### Maximum atomic spin moment and volume per atom for a set of crystals of space group Pnma

The table lists 15 crystals of space group Pnma with their maximum atomic spin moment and volume per atom, all calculated with PBE+U in VASP 6.6.1.

| crystal | max. spin moment of an atom (μB) | volume per atom (Å³) |
|---|---|---|
| LiNiAsO4 | 1.80 | 11.0 |
| VTlNiO4 | 1.76 | 11.3 |
| TlNiO3 | 1.45 | 11.3 |
| NaTiVO4 | 1.87 | 11.6 |
| VNiAgO4 | 1.80 | 12.2 |
| CaCoSiO4 | 2.73 | 12.6 |
| LiYMnO4 | 2.94 | 13.0 |
| NaMnAsO4 | 4.64 | 13.4 |
| GdAgSiO4 | 6.84 | 14.4 |
| GdPd2Ge | 6.91 | 18.9 |
| GdAgRh | 6.92 | 20.7 |
| CaGd2S3O | 6.86 | 21.4 |
| EuZnAl | 6.75 | 23.5 |
| EuInAu | 6.75 | 26.5 |
| BaGd2Te4 | 6.89 | 36.9 |

Sorting by volume per atom roughly sorts by maximum atomic spin moment as well, in the same direction. This does not hold for EuInAu against GdPd2Ge. With 26.5 Å³ its volume per atom is larger than the 18.9 Å³ of GdPd2Ge, but its maximum atomic spin moment is smaller: 6.75 μB compared with 6.91 μB. The tendency also breaks for EuZnAl and GdAgRh. The volume per atom is larger for EuZnAl (23.5 Å³) than for GdAgRh (20.7 Å³), yet the maximum atomic spin moment is smaller for EuZnAl (6.75 μB) than for GdAgRh (6.92 μB).